### Calculated substitution energy and change in volume per atom of chlorine-doped crystals

We calculated the substitution energy and change in volume per atom of 13 chlorine-doped crystals with PBE+D3(BJ), using GPAW 26.7.0. The results are collected in the table.

```
crystal,crystal structure,defect,substitution energy (eV),change in volume (%)
TiIN,Pmmn,"Cl-doped, cell of 24 atoms",-0.818,-1.378
NbWTe2Se2,P3m1,"Cl-doped, cell of 36 atoms",-0.033,-1.324
TiMoS4,P-6m2,"Cl-doped, cell of 24 atoms",0.624,-0.590
TaMoSe4,P-6m2,"Cl-doped, cell of 24 atoms",-0.987,-0.518
TaSe2,P6_3/mmc,"Cl-doped, cell of 24 atoms",-0.887,-0.455
GaSe,R3m,"Cl-doped, −1% biaxial strain in the (0001) plane, cell of 28 atoms",0.845,-0.260
WS2,P6_3/mmc,"Cl-doped, +3% biaxial strain in the (0001) plane, cell of 24 atoms",1.616,0.018
Mo4TeSeS6,P3m1,"Cl-doped, cell of 36 atoms",1.202,0.039
Ga3InSe3S,P3m1,"Cl-doped, cell of 32 atoms",0.518,0.185
ZrTiTe2Se2,Pm,"Cl-doped, cell of 24 atoms",-0.601,0.308
BiSe,P-3m1,"Cl-doped, cell of 36 atoms",-0.096,0.601
Ga8Se5S3,Cm,"Cl-doped, cell of 32 atoms",0.922,0.974
TaS2,CdI2 type,"Cl-doped, cell of 27 atoms",-0.540,1.248
```

The change in volume per atom does not follow the substitution energy in any clear way here. Averaged over the 3 crystals that contain tantalum, the substitution energy is -0.805 eV. The remaining crystals give a mean of 0.418 eV. The substitution energy ranges from -0.987 eV for Cl-doped TaMoSe4 to 1.616 eV for Cl-doped WS2.

The defect energies refer to neutral defects, with atoms exchanged with the pure elements.